This table holds density of states near the Fermi level, maximum atomic spin moment and degree of spin polarisation near the Fermi level for 6 crystals that contain zirconium. The values come from RPBE calculations in SIESTA 5.4.2. Crystal structures come from a prior relaxation with PBE. Mean atomic masses are taken from the formula and were not calculated.

```
crystal	structure	DOS within 0.2 eV of the Fermi level (states/eV per atom)	max. spin moment of an atom (μB)	mean atomic mass (u)	degree of spin polarisation (%)
ZrCrRu2	P4/mmm	1.045	2.50	86.3	72.31
ZrCo2	cubic Laves	1.248	0.60	69.7	33.06
ZrMn2	cubic Laves	1.051	1.00	67.0	45.86
ZrFe2	cubic Laves	0.670	1.95	67.6	7.51
ZrTi3VN5	I4mm	0.517	1.04	35.6	15.55
ZrTi3CrN5	I4mm	0.386	2.60	35.7	7.33
```

- Degree of spin polarisation near the Fermi level and density of states near the Fermi level mostly rise together here.
- One exception: ZrCrRu2 has a higher degree of spin polarisation near the Fermi level than ZrCo2 (72.31 % against 33.06 %), while its density of states near the Fermi level is lower (1.045 states/eV per atom against 1.248 states/eV per atom).
- The highest degree of spin polarisation near the Fermi level belongs to ZrCrRu2, the lowest to ZrTi3CrN5.